Below, the maximum shift of a host atom and outward shift of the neighbours of 12 point defects in crystals that contain palladium are shown. These values were obtained from PBEsol calculations in VASP 6.6.1.

| crystal | crystal structure | defect | max. shift of a host atom (Å) | mean outward shift of neighbours (Å) |
|---|---|---|---|---|
| LiPd2Ge | Heusler | Li-on-Pd antisite, cell of 32 atoms | 0.039 | 0.00 |
| SrPd2 | cubic Laves | Sr vacancy, cell of 23 atoms | 0.433 | -0.06 |
| SrZrPd2Sb2 | R3m | Zr-on-Sb antisite (3-fold site), cell of 24 atoms | 0.408 | -0.16 |
| Li2ZnPd4Sn | R-3m | Pd-on-Zn antisite, cell of 32 atoms | 0.093 | 0.07 |
| CuPd3 | I4/mmm | Pd vacancy (site 1 of 2), cell of 31 atoms | 0.081 | -0.04 |
| NbPd3 | I4/mmm | Pd vacancy (site 1 of 2), cell of 35 atoms | 0.045 | -0.04 |
| PdPtSi | Amm2 | Pd vacancy (11-fold site), cell of 26 atoms | 0.137 | -0.01 |
| Al4Cu4PdSn | Cm | Al-on-Cu antisite (next to 4 Al, 3 Cu, 1 Pd and 2 Sn), cell of 30 atoms | 0.141 | 0.05 |
| ScPd3 | Cu3Au type | Pd-on-Sc antisite, cell of 32 atoms | 0.022 | -0.02 |
| Cu2AgPd | P4/mmm | Cu-on-Ag antisite, cell of 32 atoms | 0.063 | -0.05 |
| PdBi | NiAs type | Pd-on-Bi antisite, cell of 32 atoms | 0.089 | -0.08 |
| Ni3PdRu4Si4 | Pm | Pd-on-Si antisite (next to 2 Ni, 2 Pd and 5 Ru), cell of 24 atoms | 0.222 | 0.06 |

Of all entries, the outward shift of the neighbours of the Pd-on-Zn antisite in Li2ZnPd4Sn is largest (0.07 Å). That of the Zr-on-Sb antisite in SrZrPd2Sb2 is smallest (-0.16 Å). In this table, no clear relation is seen between maximum shift of a host atom and outward shift of the neighbours.